## Crystals that contain hydrogen: calculated density, minimum direct gap and mean nearest-neighbour distance

We calculated the density, minimum direct gap and mean nearest-neighbour distance of 7 crystals that contain hydrogen with LDA, using CP2K 2026.2, and collect the results in the table below.

| crystal | structure | density (g/cm³) | minimum direct gap (eV) | mean nearest-neighbour distance (Å) |
|---|---|---|---|---|
| GaHO2 | Pmn2_1 | 5.58 | 3.614 | 1.378 |
| Mg3H4Se5 | P-3m1 | 3.66 | 2.361 | 1.893 |
| HBr | P6_3/mmc | 4.07 | 1.564 | 1.929 |
| Al3GaH12 | R-3m | 1.50 | 2.952 | 1.707 |
| ZnTeH4N2 | P2_1 | 3.85 | 2.638 | 1.356 |
| SiH | P-3m1 | 1.60 | 2.114 | 1.494 |
| MgH2O2 | P-3m1 | 2.56 | 4.510 | 1.200 |

The largest minimum direct gap in the table belongs to MgH2O2 (4.510 eV) and the smallest minimum direct gap to HBr (1.564 eV). For the majority of entries, a crystal whose minimum direct gap is larger than that of another has a smaller mean nearest-neighbour distance. For GaHO2 and ZnTeH4N2 the trend is reversed: GaHO2 has the larger minimum direct gap of the two (3.614 eV against 2.638 eV), while its mean nearest-neighbour distance is larger (1.378 Å against 1.356 Å).